For 12 crystals that contain cadmium, the Debye temperature, Poisson's ratio and shear modulus were calculated with PET-MAD-S 1.6, using UPET, and are collected in the table that follows. The mean atomic mass requires no calculation of the kind described above, since it is fixed by the formula.

```
crystal               elastic Debye temperature (K)  Poisson's ratio  shear modulus (GPa)  mean atomic mass (u)
Sc3CdC (Pm-3m)                                501.8           0.1751                76.21                  51.9
MgZn2CdSe2S2 (P-42m)                          273.5           0.3247                23.91                  61.2
MgZnCd2TeS3 (Pm)                              228.3           0.3556                17.65                  67.3
Zn2CdHgS4 (Cm)                                235.2           0.3526                20.75                  71.5
Mg3Zn2Cd4Se9 (Cm)                             222.9           0.3349                18.78                  75.8
Cd4SeS3 (P-43m)                               193.7           0.3838                14.49                  78.1
Cd5Se4S (Immm)                                255.0           0.2974                31.56                  91.0
Cd5Te2SeS2 (R3m)                              184.6           0.3475                15.65                  96.0
CdPb3S4 (Pm-3m)                               230.8           0.2899                29.45                 107.8
CdSnPbSe3 (P3m1)                              193.0           0.3287                20.95                 112.5
Cd3HgTe2Se2 (P3m1)                            151.2           0.3621                12.62                 118.9
CdTe (rock salt)                              209.6           0.2778                26.16                 120.0
```

A higher Debye temperature is generally accompanied by a higher shear modulus in this table. The tendency does not hold in every case. Compare MgZnCd2TeS3 and CdSnPbSe3: the former has the higher Debye temperature (228.3 K against 193.0 K), but its shear modulus is lower (17.65 GPa against 20.95 GPa).